Calculated values of bulk modulus, Debye temperature, longitudinal speed of sound and shear modulus are given below for 8 crystals that contain iridium. All calculations were performed with PET-OMat-S in UPET 0.3.1. Whether all of these crystals can be made is not shown by calculations of this kind, and some exist only on paper.

```
crystal       structure  bulk modulus (GPa)  elastic Debye temperature (K)  longitudinal speed of sound (km/s)  shear modulus (GPa)
Ir3Ru4             R-3m              313.18                            479                                 5.9                203.1
TiIr2WO8           Immm              238.63                            475                                 6.3                 93.0
NiIrRu2           P-6m2              275.70                            423                                 5.6                128.5
YIrC2              Amm2              169.98                            394                                 5.4                 74.3
TaVIr2           P4/mmm              261.39                            358                                 5.0                120.3
NiIrSi            P-62m              238.42                            356                                 5.2                 75.4
Nb2PtIrW2Mo2         P1              248.49                            338                                 5.1                 95.1
NiPt6IrSi8           Cm              179.90                            336                                 4.9                 70.5
```

The Debye temperature is highest for Ir3Ru4 and lowest for NiPt6IrSi8, with values of 479 K and 336 K respectively. Crystals with a higher longitudinal speed of sound mostly have a higher Debye temperature as well. Not all crystals follow this pattern. For TiIr2WO8, the longitudinal speed of sound is 6.3 km/s and thus higher than the 5.9 km/s of Ir3Ru4, while the Debye temperature of TiIr2WO8 (475 K) is lower than that of Ir3Ru4 (479 K).